Computed mean nearest-neighbour distance and minimum direct gap of crystals of three elements

The values below were calculated, not measured. They cover mean nearest-neighbour distance and minimum direct gap for 11 crystals of three elements and were obtained with rSCAN in VASP.

```
crystal	mean nearest-neighbour distance (Å)	minimum direct gap (eV)
Pb2SeS (R-3m)	3.01	0.644
VInO4 (Cmmm)	1.90	0.900
AlBP2 (P-4m2)	2.12	1.039
K2AgP (Cmcm)	2.89	1.528
CaGeS2 (R-3m)	2.77	1.886
Sc2GaN3 (P-3m1)	2.19	2.375
NbO2F (P4/mmm)	1.95	2.411
Sc2InN3 (P-3m1)	2.26	2.482
Ba4CaO5 (I4/m)	2.56	2.541
HfSnO4 (Cmmm)	2.07	3.036
HfNF (half-Heusler)	2.21	4.689
```

The minimum direct gap ranged from 0.644 eV for Pb2SeS to 4.689 eV for HfNF. In this set, mean nearest-neighbour distance and minimum direct gap appeared unrelated. A similar mean nearest-neighbour distance (2.19 Å for Sc2GaN3, 2.21 Å for HfNF) did not mean a similar minimum direct gap, which came out as 2.375 eV and 4.689 eV.